For 9 crystals that contain rubidium, we calculated the effective hole mass, band gap and effective electron mass with mBJ, using VASP 6.6.1, and the results are collected in the table below. The calculations start from structures that had already been relaxed with PBE.

| crystal | structure | hole mass (mₑ) | band gap (eV) | electron mass (mₑ) |
|---|---|---|---|---|
| RbZn2BO3F2 | R32 | 2.7 | 6.41 | 0.7 |
| RbBe2BO3F2 | R32 | 3.6 | 9.78 | 0.7 |
| RbMg2BO3F2 | R32 | 4.9 | 8.34 | 0.7 |
| RbCd2BO3F2 | R32 | 2.9 | 5.29 | 0.8 |
| RbBiO2 | R-3m | 2.1 | 1.79 | 0.4 |
| RbCd2AsS | I-4m2 | 0.3 | 0.84 | 0.1 |
| RbLiTa2O6 | R3m | 1.9 | 3.93 | 0.8 |
| RbHf2AlO6 | P4/mmm | 2.9 | 4.75 | 0.6 |
| RbCd2AsSe | I-4m2 | 0.2 | 0.50 | 0.1 |

The largest effective hole mass in the table belongs to RbMg2BO3F2 (4.9 mₑ), and the smallest belongs to RbCd2AsSe (0.2 mₑ). There is a broad tendency for the band gap to be larger in crystals whose effective hole mass is larger. An exception is RbHf2AlO6: its effective hole mass is larger than that of RbZn2BO3F2 (2.9 mₑ against 2.7 mₑ), yet its band gap is smaller (4.75 eV against 6.41 eV). Averaged over the 4 crystals that contain boron, the effective hole mass is 3.5 mₑ, compared with 1.5 mₑ for the remaining ones.